### Crystals of space group R-3m: densities

What follows are the calculated densities of 8 crystals of space group R-3m. The method was PBE, and the program was VASP 6.6.1. No calculation was needed for the mean atomic mass. The chemical formula fixes it.

<table>
<tr><th>crystal</th><th>mean atomic mass (u)</th><th>density (g/cm³)</th></tr>
<tr><td>Al3Ru4</td><td>69.3</td><td>8.4</td></tr>
<tr><td>Mg2Zn3O</td><td>43.5</td><td>4.2</td></tr>
<tr><td>SiCl</td><td>31.8</td><td>2.7</td></tr>
<tr><td>KZn2</td><td>56.6</td><td>2.9</td></tr>
<tr><td>La3YO2</td><td>89.6</td><td>5.4</td></tr>
<tr><td>Si3Br</td><td>41.0</td><td>2.8</td></tr>
<tr><td>BaZrO2</td><td>65.1</td><td>4.7</td></tr>
<tr><td>CaB6</td><td>15.0</td><td>1.7</td></tr>
</table>

Crystals with a higher mean atomic mass tend to have a higher density as well. The tendency does not hold for KZn2 and Mg2Zn3O. Of the two, KZn2 has the higher mean atomic mass, at 56.6 u compared with 43.5 u. But its density of 2.9 g/cm³ is lower than the 4.2 g/cm³ of Mg2Zn3O. The atoms of KZn2 are heavier than those of Mg2Zn3O, yet KZn2 is the less dense of the two. The reason is space. Each atom in KZn2 takes up 32.78 Å³, against 17.24 Å³ in Mg2Zn3O. Density is mean atomic mass divided by volume per atom, so the extra room outweighs the extra mass. At the top of the density scale sits Al3Ru4, with 8.4 g/cm³. At the bottom sits CaB6, with 1.7 g/cm³.